For 15 tellurium-doped crystals, I give the change in volume per atom, distance to the site's neighbours and substitution energy below. These are calculated values, obtained with PET-OMat-S as implemented in UPET 0.3.1.

```
crystal    crystal structure                                                                defect  change in volume (%)  mean distance to neighbours (Å)  substitution energy (eV)
Sr2AsF                P4/mmm     Te-doped, −3% biaxial strain in the (001) plane, cell of 32 atoms                 1.226                            3.356                    -0.144
In2SbAs                 P3m1                                            Te-doped, cell of 36 atoms                 0.605                            2.954                    -0.484
In2SbP                  P3m1  Te-doped, +0.5% biaxial strain in the (0001) plane, cell of 36 atoms                 0.298                            2.896                    -0.533
SrAuAs                  Cmcm   Te-doped, +3% biaxial strain in the (10-10) plane, cell of 24 atoms                 1.277                            2.862                    -0.211
GaIn4As5                 R3m                                            Te-doped, cell of 40 atoms                 1.672                            2.859                    -0.201
Ga2BiSb                I-42d                                            Te-doped, cell of 32 atoms                 0.373                            2.830                    -0.508
Al6Sb5As                  Pm                                            Te-doped, cell of 24 atoms                 0.282                            2.771                    -0.052
Ga2SbAs                  R3m                                            Te-doped, cell of 32 atoms                 0.782                            2.754                    -0.183
Ga3InP4                  R3m                                            Te-doped, cell of 32 atoms                 2.310                            2.746                     0.705
AlGa2As3                P3m1                                            Te-doped, cell of 24 atoms                 2.785                            2.717                     0.467
Mg4AsCl5               P-62m                                            Te-doped, cell of 30 atoms                 4.613                            2.714                     2.532
Al3AsP2                 P3m1                                            Te-doped, cell of 24 atoms                 1.755                            2.666                     0.737
GaP              zinc blende                                            Te-doped, cell of 54 atoms                 1.441                            2.664                     0.658
Ir2SbAsS2               P2_1                                            Te-doped, cell of 24 atoms                 0.150                            2.557                     0.504
InB2AsP2               I-4m2                                            Te-doped, cell of 30 atoms                 3.162                            2.371                     1.586
```

As a rule, the change in volume per atom is larger where the substitution energy is higher, with some exceptions. I note an exception in Te-doped Ir2SbAsS2 and Te-doped SrAuAs. The substitution energy is 0.504 eV for Te-doped Ir2SbAsS2 and -0.211 eV for Te-doped SrAuAs, and the change in volume per atom is 0.150 % and 1.277 %, so the change in volume per atom of Te-doped Ir2SbAsS2 is smaller. For the 6 entries that contain antimony, the mean change in volume per atom comes to 0.415 %. For the others it is 2.249 %. I treat the defects as neutral, with energies for exchange of atoms with the pure elements.